I ran r2SCAN+rVV10 calculations in the unnamed plane-wave code on 14 films that contain yttrium, and the table below collects their minimum direct gap, mean nearest-neighbour distance, ionisation energy and electron affinity.

| crystal | crystal structure | film | minimum direct gap (eV) | mean nearest-neighbour distance (Å) | ionisation energy (eV) | electron affinity (eV) |
|---|---|---|---|---|---|---|
| YPO4(110) | I4_1/amd | 4.9 Å | 5.0 | 1.6636 | 7.63 | 2.602 |
| Y2Si2O7(110) | C2/m | 5.4 Å | 4.3 | 1.7285 | 6.34 | 2.069 |
| YVO4(101) | I4_1/a | 4.6 Å | 4.0 | 1.7863 | 7.26 | 3.402 |
| YTaO4(110) | C2/c | 4.7 Å | 5.0 | 1.9328 | 6.50 | 1.544 |
| Y2ZnNiO6(11-20) | R-3 | 10.9 Å | 0.9 | 1.9391 | 6.64 | 5.764 |
| Y2ScGaN4(11-20) | R3m | 4.9 Å | 0.6 | 2.0996 | 3.41 | 2.789 |
| YScIn2N4(11-20) | – | 7 Å, Y at the surface | 1.5 | 2.1046 | 4.25 | 2.790 |
| Ba2YNbO6(110) | Fm-3m | 6.0 Å | 2.7 | 2.1086 | 5.23 | 2.556 |
| Y2O3(0001) | R-3c | 7.6 Å | 3.5 | 2.1537 | 4.34 | 1.050 |
| LaY3O6(11-20) | P3m1 | 7.4 Å | 3.3 | 2.1984 | 4.42 | 1.216 |
| YScInN3(110) | I4mm | 4.7 Å | 0.9 | 2.2184 | 3.67 | 2.732 |
| LaY4N5(11-20) | R-3m | 7.0 Å | 1.1 | 2.2354 | 2.84 | 1.715 |
| YSc2In2N5(010) | Imm2 | 6.9 Å | 1.2 | 2.2686 | 4.05 | 2.841 |
| YPtSb(110) | half-Heusler | 4.6 Å | 0.2 | 2.6778 | 3.50 | 3.315 |

- Of all entries, YPO4(110) shows the highest ionisation energy, 7.63 eV. At the other end is LaY4N5(11-20), with 2.84 eV.
- I see a tendency for a higher ionisation energy to go with a smaller mean nearest-neighbour distance. It is not without exceptions.
- I note an exception in LaY3O6(11-20) and Y2ScGaN4(11-20). The ionisation energy is 4.42 eV for LaY3O6(11-20) and 3.41 eV for Y2ScGaN4(11-20), and the mean nearest-neighbour distance is 2.1984 Å and 2.0996 Å, so the mean nearest-neighbour distance of LaY3O6(11-20) is larger.
- Y2ZnNiO6(11-20) compared with Y2Si2O7(110) is a further case. Its ionisation energy is higher (6.64 eV vs. 6.34 eV), and its mean nearest-neighbour distance is nevertheless larger (1.9391 Å vs. 1.7285 Å).
- The 8 crystals that contain oxygen have a mean ionisation energy of 6.04 eV. The others average 3.62 eV.